# Formation energy, volume per atom and elastic constant C12 for a set of crystals that contain germanium

Calculated formation energy, volume per atom and elastic constant C12 are given for 12 crystals that contain germanium, using PET-MAD-S 1.6 as implemented in UPET.

```
crystal     structure  formation energy (eV/atom)  volume per atom (Å³)  C12 (GPa)
Ge4TeSe3          R3m                      -0.122                25.335       19.9
Ge3Sb4         P6_3/m                       0.314                34.023       20.5
LiTlGeF6        F-43m                      -2.669                14.224       35.6
NbGe2          P6_222                      -0.330                16.135       38.2
Ge4SnC           P3m1                       0.543                21.019       44.0
MgGeSeS           R3m                      -0.844                20.597       46.2
VGe2B            P3m1                       0.403                15.149       70.7
Si5GeC4           R3m                      -0.036                12.645       86.6
Si8GeSnC10        R3m                      -0.094                11.076      102.0
Zr4GeC3         P-43m                      -0.241                18.750      105.4
Ge3N4            P31c                      -0.191                12.361      118.0
IrRuGe       P6_3/mmc                       0.093                14.130      369.4
```

Crystals with a higher elastic constant C12 tend to have a smaller volume per atom. An exception is MgGeSeS, whose elastic constant C12 of 46.2 GPa exceeds that of LiTlGeF6 (35.6 GPa), yet whose volume per atom (20.597 Å³) is larger than that of LiTlGeF6 (14.224 Å³).

The trend is also broken by IrRuGe, whose elastic constant C12 (369.4 GPa) is higher than that of Si8GeSnC10 (102.0 GPa) but whose volume per atom (14.130 Å³) is larger than the 11.076 Å³ found for Si8GeSnC10. Across the set, elastic constant C12 spans 19.9 GPa (Ge4TeSe3) to 369.4 GPa (IrRuGe).

These results do not establish that every crystal listed can be made, and some are known only from calculations.